In this exercise we look at 18 crystals that contain oxygen. For each one, the elastic constant C13, band gap and Poisson's ratio were calculated with PBEsol, using the unnamed code.

| crystal | structure | C13 (GPa) | band gap (eV) | Poisson's ratio |
|---|---|---|---|---|
| K2BrClO6 | R3m | 11.02 | 4.3 | 0.2299 |
| Ca4Bi2O | I4/mmm | 26.33 | 0.7 | 0.2352 |
| ZrHfCO | P3m1 | 114.91 | 0.0 | 0.2522 |
| Y6O | P-31m | 30.05 | 0.0 | 0.2570 |
| LaCe2O3 | P-3m1 | 114.17 | 0.0 | 0.2725 |
| Sr3TaAl3Si2O14 | P321 | 74.21 | 4.7 | 0.2839 |
| Ba2Fe2Se2OF2 | I4/mmm | 45.86 | 0.0 | 0.2839 |
| HfZn2SiO6 | R3 | 143.12 | 3.4 | 0.2932 |
| MgBi2O6 | P4_2/mnm | 99.27 | 0.0 | 0.2947 |
| LuAl2GaO6 | R3 | 109.48 | 4.2 | 0.2974 |
| YScO3 | R32 | 106.76 | 4.4 | 0.3096 |
| Ca2Cr2O5 | P4/mmm | 64.93 | 0.0 | 0.3219 |
| NbO2 | rutile | 182.03 | 0.0 | 0.3263 |
| SrGa2Ge2O8 | P-3 | 56.25 | 3.0 | 0.3466 |
| SrNiO3 | P6_3mc | 25.55 | 1.1 | 0.3614 |
| AlInAu2O4 | R-3m | 119.80 | 0.0 | 0.3663 |
| LiScO2 | P4_12_12 | 57.38 | 4.3 | 0.3686 |
| Ba2Fe2Se2Cl2O | I4/mmm | 36.21 | 0.0 | 0.3687 |

Reading down the Poisson's ratio column, Ba2Fe2Se2Cl2O has the highest value at 0.3687, and K2BrClO6 has the lowest at 0.2299. There is no obvious tendency linking Poisson's ratio and elastic constant C13 among these crystals. The Poisson's ratio alone does not settle the elastic constant C13. For SrNiO3 and AlInAu2O4, the Poisson's ratio is 0.3614 and 0.3663, nearly equal, but the elastic constant C13 is 25.55 GPa and 119.80 GPa. Whether every crystal here can actually be made is not something these calculations show. Some of them are known only on paper.